The table lists the band gap and mean nearest-neighbour distance of 7 sheets that contain indium, calculated with LDA in CP2K 2026.2.

| crystal | form | band gap (eV) | mean nearest-neighbour distance (Å) |
|---|---|---|---|
| In2SeS | parallel, S over a hollow | 1.108 | 2.5646 |
| GaInSe2 | parallel, Se over Se | 1.222 | 2.5349 |
| GaInSeS | single layer | 1.934 | 2.4735 |
| GaIn3S4 | single layer | 1.869 | 2.4255 |
| ScInTeSe2 | single layer | 0.158 | 2.7212 |
| In2TeSe | 3 layers | 0.525 | 2.7174 |
| In4TeSeS2 | single layer | 1.331 | 2.5605 |

Of the crystals in the table, GaInSeS has the largest band gap (1.934 eV) and ScInTeSe2 has the smallest band gap (0.158 eV). Crystals with a larger band gap tend to have a smaller mean nearest-neighbour distance, though not without exception. The trend does not hold for GaInSeS and GaIn3S4. Although GaInSeS has the larger band gap, 1.934 eV compared with 1.869 eV, its mean nearest-neighbour distance of 2.4735 Å is larger than that of GaIn3S4, 2.4255 Å. If we take only the 4 crystals that contain sulfur, the mean band gap is 1.560 eV. The crystals outside this group give a mean of 0.635 eV.